Computed values of shear modulus, mean nearest-neighbour distance, elastic constant C11 and band gap for crystals that contain oxygen

Listed below are 6 crystals that contain oxygen with their shear modulus, mean nearest-neighbour distance, elastic constant C11 and band gap. The values were calculated in Quantum ESPRESSO 7.5 at the vdW-DF3-opt2 level.

```
crystal           shear modulus (GPa)  mean nearest-neighbour distance (Å)  C11 (GPa)  band gap (eV)
ScAlO3 (R3c)                    101.8                                1.919     377.19           4.73
Ca2AuBrO2 (R-3m)                 22.3                                2.275      99.43           2.87
ZnO (rock salt)                  67.8                                2.146     246.58           0.81
La3MgO (Pm-3m)                   33.6                                2.755     106.53           0.00
Y3MgO (Pm-3m)                    49.6                                2.598     132.45           0.00
CuO (rock salt)                  36.8                                2.103     231.04           0.00
```

- No crystal in the table had an elastic constant C11 above that of ScAlO3, which was 377.19 GPa, or below that of Ca2AuBrO2, which was 99.43 GPa.
- In most cases, a higher elastic constant C11 went with a higher shear modulus.
- CuO and Y3MgO went against this. With an elastic constant C11 of 231.04 GPa, CuO exceeded Y3MgO, at 132.45 GPa, yet the shear modulus of CuO was 36.8 GPa and thus lower than the 49.6 GPa of Y3MgO.